**Crystals that contain tin compared by band gaps**

For 9 crystals that contain tin, the band gaps were calculated with WC, using GPAW. The results are collected in the table that follows. The atomic positions and cell shapes come from a prior relaxation at the PBEsol level. The column for mean atomic mass stands apart from the others, since it is obtained from the formula alone.

| crystal | mean atomic mass (u) | band gap (eV) |
|---|---|---|
| Sn3PbS4 (Pm-3m) | 86.45 | 0.0 |
| RuSnPb2O6 (C2/m) | 73.02 | 0.0 |
| CdCu2SnS4 (I-42m) | 60.81 | 0.0 |
| SnSe4C (C2/m) | 74.43 | 0.0 |
| GeSn2N4 (P2_1/m) | 52.30 | 0.5 |
| MgGe2SnN4 (Cm) | 43.04 | 0.9 |
| SiGeSn2O8 (Cmm2) | 38.84 | 1.4 |
| Al2Ga2SnO8 (C2/m) | 33.85 | 2.7 |
| Ti2GeSnO8 (R3m) | 34.59 | 3.6 |

A larger band gap usually goes along with a lower mean atomic mass, although the pattern is not strict. One departure from the rule concerns Ti2GeSnO8 and Al2Ga2SnO8. Although Ti2GeSnO8 has the larger band gap (3.6 eV, compared with 2.7 eV), its mean atomic mass of 34.59 u is higher than the 33.85 u of Al2Ga2SnO8. As a rule, WC yields band gaps that are somewhat smaller than the measured values.